For 14 crystals of space group F222, the table gives the formation energy, volume per atom and lattice parameter b as calculated in UPET at the PET-OMAD-S level.

```
crystal     formation energy (eV/atom)  volume per atom (Å³)  b (Å)
TiSiGe                         -0.5793                  14.6   8.36
ScNbSn4                        -0.3394                  21.3   9.40
ScTaGe4                        -0.4147                  16.5   8.67
ZrTiSi4                        -0.6281                  15.1   8.39
TiMoSi4                        -0.6148                  13.5   8.14
ZrTaSi4                        -0.6098                  15.2   8.40
TiTaSi4                        -0.6333                  14.1   8.25
ScTaGa2As2                     -0.4640                  16.6   8.73
CdHgAs4                         0.0136                  25.1  11.28
ScNbSi4                        -0.5645                  15.1   8.37
Sr10Si3Ge3                     -0.5064                  31.3  11.34
CdHgP4                         -0.0418                  21.8  10.84
ScNbGe4                        -0.4826                  16.6   8.69
TiNbGe4                        -0.4888                  15.7   8.57
```

CdHgAs4 has the highest formation energy in the table, 0.0136 eV/atom, and TiTaSi4 has the lowest formation energy, -0.6333 eV/atom. Compared pair by pair, the crystal whose volume per atom is larger usually has the higher formation energy too. Sr10Si3Ge3 and ScTaGe4 run counter to this tendency. The volume per atom of Sr10Si3Ge3 (31.3 Å³) exceeds that of ScTaGe4 (16.5 Å³), whereas the formation energy of Sr10Si3Ge3 (-0.5064 eV/atom) is lower than that of ScTaGe4 (-0.4147 eV/atom). The formation energy increases at every step of the series ScNbSi4 -0.5645 eV/atom, ScNbGe4 -0.4826 eV/atom, ScNbSn4 -0.3394 eV/atom, where only one element changes down a group.